### Calculated elastic constant C11, elastic constant C12, elastic constant C13 and lattice parameter a for a set of crystals of space group P4mm that contain carbon

For each of 7 crystals of space group P4mm that contain carbon, we calculated the elastic constant C11, elastic constant C12, elastic constant C13 and lattice parameter a with MACE-MPA-0, using MACE.

| crystal | C11 (GPa) | C12 (GPa) | C13 (GPa) | a (Å) |
|---|---|---|---|---|
| ScFeBC | 225.13 | 124.3 | 97 | 3.4152 |
| ScCoBC | 277.58 | 121.5 | 102 | 3.4121 |
| Hf3CrC2N2 | 451.62 | 143.5 | 124 | 3.2090 |
| ZrNb5CN5 | 456.57 | 313.3 | 176 | 3.1486 |
| Hf3MoC2N2 | 501.16 | 212.4 | 157 | 3.2158 |
| Nb3Mo3C4 | 508.76 | 253.7 | 221 | 3.1382 |
| TiNbCN | 513.42 | 260.6 | 142 | 3.0999 |

On the whole, the higher the elastic constant C11, the smaller the lattice parameter a. The trend has exceptions. Hf3MoC2N2 has a higher elastic constant C11 than Hf3CrC2N2 (501.16 GPa against 451.62 GPa), yet its lattice parameter a, 3.2158 Å, is larger than that of Hf3CrC2N2, 3.2090 Å.

Whether all of these crystals can be made is not something calculations of this kind can answer. Some of them exist only on paper.